# Calculation of formation energy, mean nearest-neighbour distance, basal-plane Drude plasma energy and density for crystals of space group P-3m1

Listed below are the formation energy, mean nearest-neighbour distance, basal-plane Drude plasma energy and density of 7 crystals of space group P-3m1. All values were calculated at the PBEsol level, with GPAW 26.7.0 used throughout.

| crystal | formation energy (eV/atom) | mean nearest-neighbour distance (Å) | basal-plane Drude plasma energy (eV) | density (g/cm³) |
|---|---|---|---|---|
| LaMg2Ge2 | −0.48 | 2.80 | 4.26 | 4.51 |
| Al2Co | −0.21 | 2.43 | 5.36 | 4.67 |
| SrAl2Ge2 | −0.40 | 2.68 | 2.01 | 4.17 |
| SrAl2Si2 | −0.30 | 2.65 | 2.29 | 2.96 |
| Al2Ni | −0.31 | 2.45 | 6.24 | 4.60 |
| CaAl2Ge2 | −0.40 | 2.64 | 2.29 | 3.73 |
| Al3Cu2 | −0.17 | 2.46 | 6.43 | 4.73 |

The extremes of the basal-plane Drude plasma energy are given by Al3Cu2 with 6.43 eV at the upper end and by SrAl2Ge2 with 2.01 eV at the lower end. The basal-plane Drude plasma energy and the density are found to rise together in most cases.

SrAl2Si2 goes against this: its basal-plane Drude plasma energy is higher than that of SrAl2Ge2 (2.29 eV against 2.01 eV), yet its density is lower (2.96 g/cm³ against 4.17 g/cm³). For the 3 entries that contain germanium, the basal-plane Drude plasma energy averages 2.85 eV. The remaining entries average 5.08 eV.